Here we collect the volume per atom, transverse speed of sound and density of 12 crystals of two elements. Every value was calculated with BLYP, using VASP.

| crystal | volume per atom (Å³) | transverse speed of sound (km/s) | density (g/cm³) |
|---|---|---|---|
| YSe (zinc blende) | 34.200 | 1.50 | 4.08 |
| AlSb (wurtzite) | 31.739 | 2.71 | 3.89 |
| InP (wurtzite) | 28.017 | 2.61 | 4.32 |
| YSe (rock salt) | 25.330 | 2.21 | 5.50 |
| GaP (wurtzite) | 21.982 | 3.58 | 3.80 |
| AlP (wurtzite) | 21.536 | 4.67 | 2.23 |
| TiAl (P4/mmm) | 16.700 | 4.00 | 3.72 |
| BP (wurtzite) | 12.124 | 7.48 | 2.86 |
| LaB6 (Pm-3m) | 10.482 | 5.22 | 4.61 |
| YB6 (Pm-3m) | 10.002 | 4.61 | 3.65 |
| WB2 (P6/mmm) | 9.226 | 3.25 | 12.33 |
| MoB2 (P6/mmm) | 9.143 | 4.58 | 7.12 |

Of all the crystals in the table, BP has the highest transverse speed of sound at 7.48 km/s, while YSe (zinc blende) has the lowest transverse speed of sound at 1.50 km/s. On the whole, crystals with a larger volume per atom have a lower transverse speed of sound, though not every pair follows this.

Not every crystal fits, though. AlP has a larger volume per atom than WB2 (21.536 Å³ against 9.226 Å³), yet a higher transverse speed of sound (4.67 km/s against 3.25 km/s). Taking the 5 crystals that contain boron on their own, their transverse speed of sound averages 5.03 km/s. For the remaining crystals the mean is 3.04 km/s. BP 7.48 km/s, AlP 4.67 km/s, GaP 3.58 km/s, InP 2.61 km/s: along this series, where one element moves down its group, the transverse speed of sound falls at every step.